## Table of in-plane Young's modulus and mean nearest-neighbour distance for single layers

Calculations with PET-OMat-S in UPET give the in-plane Young's modulus and mean nearest-neighbour distance for each of the 11 single layers in the table.

```json
[
  {"crystal": "BN", "in-plane Young's modulus (N/m)": 270.9, "mean nearest-neighbour distance (Å)": 1.4513},
  {"crystal": "AlBN2", "in-plane Young's modulus (N/m)": 145.1, "mean nearest-neighbour distance (Å)": 1.5393},
  {"crystal": "SnC", "in-plane Young's modulus (N/m)": 92.3, "mean nearest-neighbour distance (Å)": 2.0698},
  {"crystal": "TiS3", "in-plane Young's modulus (N/m)": 88.1, "mean nearest-neighbour distance (Å)": 2.2566},
  {"crystal": "TaWSeS3", "in-plane Young's modulus (N/m)": 85.8, "mean nearest-neighbour distance (Å)": 2.4608},
  {"crystal": "SnBiSbSe4", "in-plane Young's modulus (N/m)": 60.5, "mean nearest-neighbour distance (Å)": 2.9117},
  {"crystal": "ZnO", "in-plane Young's modulus (N/m)": 59.2, "mean nearest-neighbour distance (Å)": 2.0163},
  {"crystal": "PbBi2Te4", "in-plane Young's modulus (N/m)": 54.2, "mean nearest-neighbour distance (Å)": 3.1537},
  {"crystal": "Li3AlGa2S6", "in-plane Young's modulus (N/m)": 42.1, "mean nearest-neighbour distance (Å)": 2.3433},
  {"crystal": "CuBr", "in-plane Young's modulus (N/m)": 23.3, "mean nearest-neighbour distance (Å)": 2.4767},
  {"crystal": "Bi", "in-plane Young's modulus (N/m)": 22.0, "mean nearest-neighbour distance (Å)": 3.0503}
]
```

On the whole, the mean nearest-neighbour distance and the in-plane Young's modulus move in opposite directions: where the mean nearest-neighbour distance is larger, the in-plane Young's modulus is mostly lower. Compare SnBiSbSe4 with Li3AlGa2S6: the mean nearest-neighbour distance is larger for SnBiSbSe4 (2.9117 Å) than for Li3AlGa2S6 (2.3433 Å), while the in-plane Young's modulus of SnBiSbSe4 (60.5 N/m) is higher than that of Li3AlGa2S6 (42.1 N/m). This is an exception to the tendency. No crystal in the table has a mean nearest-neighbour distance above that of PbBi2Te4, which is 3.1537 Å, and none has one below that of BN, which is 1.4513 Å.